### Results for crystals that contain selenium: minimum direct gap and effective hole mass

For 7 crystals that contain selenium, the minimum direct gap and effective hole mass were computed at the PBE+D3(BJ) level in VASP 6.6.1 and are listed here. The structures used here had been relaxed beforehand with PBEsol.

```
crystal	minimum direct gap (eV)	hole mass (mₑ)
Mg7PbTe2Se6 (Amm2)	2.041	2.30
LiAgSe3C (Cc)	1.254	0.79
Zn4TeSeS2 (P3m1)	0.448	0.28
Zn5Se4S (R3m)	1.405	0.27
Zn3Hg2SeS4 (R3m)	0.551	0.23
ZnCdTeSe (Pmm2)	0.671	0.17
Cd3HgSe2S2 (Pmm2)	0.362	0.14
```

Crystals with a larger minimum direct gap mostly had a larger effective hole mass as well, though not in every case. An exception to this was found in ZnCdTeSe compared with Zn4TeSeS2: 0.671 eV against 0.448 eV for the minimum direct gap, which is larger for ZnCdTeSe, but 0.17 mₑ against 0.28 mₑ for the effective hole mass, which is smaller for ZnCdTeSe.